Listed below are 12 crystals that contain yttrium together with their mean nearest-neighbour distance and density, as calculated in UPET at the PET-OMat-S level.

| crystal | mean nearest-neighbour distance (Å) | density (g/cm³) |
|---|---|---|
| YInSi2O7 (C2) | 1.747 | 4.4 |
| Y2VPO8 (I-4m2) | 1.760 | 4.1 |
| YAl4GaN6 (Cm) | 1.927 | 4.1 |
| YAlN2 (Pm) | 2.098 | 4.9 |
| YScGaN3 (Cm) | 2.154 | 5.5 |
| Y2Sc2AlInN6 (Cm) | 2.223 | 5.5 |
| YF3 (Fm-3m) | 2.418 | 5.6 |
| YAg2P2 (I4/mmm) | 2.637 | 6.4 |
| Y2AlNi2 (Immm) | 2.666 | 5.7 |
| Y5Ru2 (C2/c) | 2.792 | 5.9 |
| YGa3Te4 (I422) | 2.946 | 6.2 |
| YRh (CsCl type) | 2.972 | 7.9 |

The density and the mean nearest-neighbour distance tend to rise together: a higher density mostly goes with a larger mean nearest-neighbour distance. One case running against this is YAg2P2, whose density (6.4 g/cm³) exceeds that of Y5Ru2 (5.9 g/cm³) while its mean nearest-neighbour distance (2.637 Å) is smaller than that of Y5Ru2 (2.792 Å).